# Comparison of crystals of two elements by calculated mean nearest-neighbour distance and density

The table collects the calculated mean nearest-neighbour distance and density of 8 crystals of two elements, obtained with PET-OMAD-S as implemented in UPET. The column of mean atomic masses is given by the formula of each crystal rather than by the calculations.

```
crystal  structure  mean nearest-neighbour distance (Å)  density (g/cm³)  mean atomic mass (u)
LiBr     CsCl type                                 3.00             3.47                    43
Al3Ag         C2/m                                 2.79             4.84                    47
WSe3        P4/mbm                                 2.30             4.99                   105
NiO       P4_2/mmc                                 1.86             6.51                    37
Zr2Ag       I4/mmm                                 2.99             7.82                    97
Bi2Te3        C2/c                                 3.00             8.12                   160
Cu3Au        Fm-3m                                 2.56            12.50                    97
Pt9Re        P-6m2                                 2.72            21.48                   194
```

When the crystals are compared by mean nearest-neighbour distance, no consistent pattern in the density emerges.